This table covers 9 crystals that contain tin. It shows the maximum zone-centre phonon frequency without LO shift, volume per atom and formation energy of each. The values were computed with MACE-MPA-0, using MACE.

```
crystal,structure,"max. phonon at Γ, no LO shift (cm⁻¹)",volume per atom (Å³),formation energy (eV/atom)
In3Cu3Sn2,Pmm2,181,21.55,0.155
Ni2Cu3AgSn2,Amm2,197,14.73,-0.015
MgCd2Ag4Sn,R-3m,186,19.79,-0.079
Zr3Sn3N8,R3,613,15.96,-0.500
CaCu2SnSe4,I-4,208,26.55,-0.628
SnAsO4,I-4m2,646,13.41,-1.394
ZrSnO3,P4mm,575,15.21,-2.535
CaTi2SnO6,P4/mmm,738,11.99,-2.793
Ba4Zr3SnO12,P4/mmm,706,15.25,-3.119
```

The highest maximum zone-centre phonon frequency without LO shift belongs to CaTi2SnO6, with 738 cm⁻¹. The lowest belongs to In3Cu3Sn2, with 181 cm⁻¹. The formation energy mostly falls as the maximum zone-centre phonon frequency without LO shift grows. A few crystals may break this pattern. An exception: Ni2Cu3AgSn2 has a maximum zone-centre phonon frequency without LO shift of 197 cm⁻¹, above the 186 cm⁻¹ of MgCd2Ag4Sn. Its formation energy, -0.015 eV/atom, is higher than the -0.079 eV/atom of MgCd2Ag4Sn.